# Results for point defects in crystals that contain gallium: defect formation energy and maximum shift of a host atom

The following table covers 10 point defects in crystals that contain gallium. It shows their calculated defect formation energy and maximum shift of a host atom, obtained with PBEsol in VASP.

```
crystal     crystal structure                                                      defect  defect formation energy (eV)  max. shift of a host atom (Å)
Al2GaBP3N                Amm2                            B interstitial, cell of 33 atoms                           2.3                           0.77
Ga2In3As4P                R3m        As vacancy (next to 3 Ga and 1 In), cell of 29 atoms                           2.9                           0.67
Ga2AsN                  P-4m2                                Ga vacancy, cell of 31 atoms                           1.4                           0.54
GaBO3                    R-3c                                 O vacancy, cell of 39 atoms                           6.0                           0.42
AlGaInAs3                Imm2                                Ga vacancy, cell of 29 atoms                           3.4                           0.37
Al6GaAs6P                  Cm                  Al vacancy (site 6 of 6), cell of 27 atoms                           4.1                           0.28
Al2Ga3InN6               P3m1           In-on-Ga antisite (site 2 of 3), cell of 36 atoms                           1.5                           0.16
GaAlP2                    R3m  Ga-on-P antisite (next to 1 Al and 3 Ga), cell of 28 atoms                           3.0                           0.12
Ga2InSb2As               P3m1          As-on-Ga antisite (next to 4 Sb), cell of 24 atoms                           1.4                           0.12
Al2GaN3                  P3m1         N vacancy (next to 1 Al and 3 Ga), cell of 23 atoms                           3.8                           0.08
```

The maximum shift of a host atom is largest for the B interstitial in Al2GaBP3N (0.77 Å) and smallest for the N vacancy in Al2GaN3 (0.08 Å). Put the defect formation energy column next to the maximum shift of a host atom column and no pattern appears. In this set there is no clear link between them.